For 14 crystals of two elements, the formation energy and density were calculated with PET-MAD-S 1.6. The calculations were performed with UPET, and the results are collected in the table. The mean atomic mass is not a calculated quantity. It follows directly from the chemical formula.

\begin{tabular}{lrrrr}
\hline
crystal & structure & mean atomic mass (u) & formation energy (eV/atom) & density (g/cm³) \\
\hline
NbSi2 & P6\_222 & 49.69 & -0.5341 & 5.70 \\
InTe & I4/mcm & 121.21 & -0.3972 & 6.07 \\
ZnP2 & Pna2\_1 & 42.44 & -0.3355 & 3.58 \\
Al3Mo & I4/mmm & 44.22 & -0.3209 & 4.97 \\
PbS & P4\_2/mmc & 119.63 & -0.2693 & 6.09 \\
NbAl5 & P6\_322 & 37.97 & -0.2419 & 3.95 \\
Cu3Pt & C2/m & 96.43 & -0.1168 & 12.74 \\
SiGe4 & I-4m2 & 63.72 & 0.0050 & 4.74 \\
ZnAl7 & R-3m & 31.78 & 0.0054 & 3.35 \\
Ge5Sn & I-4m2 & 80.31 & 0.0332 & 5.34 \\
ZrTa2 & I4/mmm & 151.04 & 0.0777 & 12.64 \\
GeSn & P2/c & 95.67 & 0.2870 & 6.81 \\
GeSe & CsCl type & 75.80 & 0.3024 & 5.99 \\
Si3C & C2 & 24.07 & 0.4483 & 2.70 \\
\hline
\end{tabular}

- The density is highest for Cu3Pt (12.74 g/cm³) and lowest for Si3C (2.70 g/cm³).
- The densities and mean atomic masses in the table are broadly correlated: crystals with a higher density mostly show a higher mean atomic mass.
- This trend is not followed by Cu3Pt and InTe. For Cu3Pt, the density is 12.74 g/cm³ and the mean atomic mass is 96.43 u, while for InTe they are 6.07 g/cm³ and 121.21 u. Thus the density of Cu3Pt is higher, but its mean atomic mass is lower.
- The greater mean atomic mass of InTe is outweighed by the larger volume per atom, 33.16 Å³ compared with 12.57 Å³ for Cu3Pt, so that InTe is the less dense of the two.
- A similar density does not imply a similar mean atomic mass, as the comparison of Cu3Pt (12.74 g/cm³, 96.43 u) with ZrTa2 (12.64 g/cm³, 151.04 u) shows.